Maximum atomic spin moments of crystals that contain vanadium

Here are calculated values for 15 crystals that contain vanadium, covering maximum atomic spin moments, obtained with r2SCAN using the unnamed code. The geometries used here come from an earlier relaxation with rVV10. The mean atomic mass in the table is not a calculated result but follows directly from the formula.

```
crystal	structure	max. spin moment of an atom (μB)	mean atomic mass (u)
VFeP2S6	C2	3.3	36.11
VGe2SbTe5	P3m1	2.3	106.22
VPtTe4	P2/m	1.9	126.07
ScVBr6	P-31m	1.9	71.92
VCl3	R-3	1.8	39.32
HfVPd3Te10	Cm	1.7	121.65
TaVSn2TeSeS6	P3m1	1.4	72.35
VSnAs2Cl2	P2/m	1.4	65.07
V2Sn2TeSeS6	P3m1	1.4	61.52
HfVS4	C2/m	1.2	59.61
HfVPd3Se10	Cm	1.2	89.23
V3Se2S4	P-3m1	1.1	48.78
Ta3VSe2S6	P3m1	1.0	78.67
Ti3VSe2S6	P3m1	1.0	45.40
VRe3Se2S6	P3m1	0.9	79.99
```

Comparing the mean atomic mass with the maximum atomic spin moment row by row, no consistent pattern shows up.